Calculated density and volume per atom of crystals that contain selenium

Here the calculated density and volume per atom are shown for 7 crystals that contain selenium. The values come from PBE calculations carried out in the unnamed code. The mean atomic mass is taken from the formula of each crystal and does not come from the calculations.

<table>
<tr><th>crystal</th><th>mean atomic mass (u)</th><th>density (g/cm³)</th><th>volume per atom (Å³)</th></tr>
<tr><td>YbSe2 (fluorite)</td><td>110.33</td><td>6.939</td><td>26.40</td></tr>
<tr><td>Cd2HgSe3 (P6_3mc)</td><td>110.39</td><td>6.094</td><td>30.08</td></tr>
<tr><td>NbPdSe3 (P-6m2)</td><td>87.25</td><td>5.373</td><td>26.96</td></tr>
<tr><td>Ge2Sb3Se (P4/mmm)</td><td>98.25</td><td>5.279</td><td>30.91</td></tr>
<tr><td>Sc2As3Se3 (P-62m)</td><td>68.95</td><td>5.030</td><td>22.76</td></tr>
<tr><td>Zn3Se2S (P1)</td><td>64.36</td><td>4.769</td><td>22.41</td></tr>
<tr><td>Ti4Se (F-43m)</td><td>54.09</td><td>4.299</td><td>20.89</td></tr>
</table>

As a general tendency, the mean atomic mass and the volume per atom rise together: crystals whose mean atomic mass is higher usually have a larger volume per atom. NbPdSe3 and YbSe2 are one counterexample. The mean atomic mass of YbSe2 (110.33 u) is higher than that of NbPdSe3 (87.25 u), but the volume per atom of YbSe2 (26.40 Å³) is smaller than that of NbPdSe3 (26.96 Å³). At 30.91 Å³, the volume per atom of Ge2Sb3Se is the largest in this set, while Ti4Se has the smallest volume per atom, 20.89 Å³.